This table covers 6 crystals that contain titanium. Their bulk modulus, minimum optical phonon frequency and formation energy were obtained from calculations with PBEsol in VASP.

```
crystal   structure  bulk modulus (GPa)  min. optical phonon at Γ (cm⁻¹)  formation energy (eV/atom)
TiCu4Ag       F-43m               155.6                            92.98                      −0.051
TiO2       P4_2/mnm               227.3                            83.78                      −3.144
SrTiGaIr      F-43m               117.7                           118.46                      −0.138
HfTiAsC      P4/mmm               166.8                          −148.01                      −0.379
Ti6ZnSn       P-6m2               123.1                           111.51                      −0.230
TiO2           C2/m               194.3                           121.36                      −3.163
```

A higher formation energy tends to go with a lower bulk modulus, although not in every case. Take TiCu4Ag and SrTiGaIr. The formation energy of TiCu4Ag is higher, −0.051 eV/atom against −0.138 eV/atom, but its bulk modulus, 155.6 GPa, is higher than that of SrTiGaIr, 117.7 GPa.

A negative entry in the phonon table stands for an imaginary frequency. Such a frequency means that the structure, in this form, is not stable.